## Crystals of space group P3m1 that contain antimony compared by maximum zone-centre phonon frequency without LO shift, minimum optical phonon frequency and lattice parameter a

The table lists the maximum zone-centre phonon frequency without LO shift, minimum optical phonon frequency and lattice parameter a of 14 crystals of space group P3m1 that contain antimony, calculated with LDA in GPAW.

| crystal | max. phonon at Γ, no LO shift (cm⁻¹) | min. optical phonon at Γ (cm⁻¹) | a (Å) |
|---|---|---|---|
| GaBSbAs | 727.9 | 35 | 3.2761 |
| GaB2SbAs2 | 644.1 | 66 | 3.6606 |
| Al2SbP | 417.4 | 65 | 4.0591 |
| Al6SbAs5 | 387.5 | 40 | 4.0391 |
| Al3SbAs2 | 373.6 | 52 | 4.0935 |
| Al2GaSbAs2 | 370.0 | 49 | 4.0916 |
| AlGaSbAs | 330.8 | 50 | 4.1192 |
| CuSbPCl | 323.0 | 45 | 3.6917 |
| In3SbP2 | 321.9 | 34 | 4.2500 |
| GaAlSb2 | 316.7 | 42 | 4.2791 |
| AlIn2SbAs2 | 311.9 | 35 | 4.2577 |
| GaIn2SbAs2 | 251.2 | 33 | 4.2599 |
| GaInSbAs | 248.9 | 38 | 4.2500 |
| GaInSb2 | 213.4 | 32 | 4.3924 |

In this set, the lattice parameter a is largest for GaInSb2 (4.3924 Å) and smallest for GaBSbAs (3.2761 Å). Across the table, maximum zone-centre phonon frequency without LO shift and lattice parameter a mostly move in opposite directions, a higher maximum zone-centre phonon frequency without LO shift usually meaning a smaller lattice parameter a.

Despite a maximum zone-centre phonon frequency without LO shift of 373.6 cm⁻¹, higher than the 323.0 cm⁻¹ of CuSbPCl, Al3SbAs2 has a lattice parameter a of 4.0935 Å, which is larger than the 3.6917 Å of CuSbPCl. Here too the tendency fails, for GaAlSb2 and GaInSbAs. GaAlSb2 has the higher maximum zone-centre phonon frequency without LO shift (316.7 cm⁻¹ against 248.9 cm⁻¹), and still its lattice parameter a is larger (4.2791 Å against 4.2500 Å for GaInSbAs).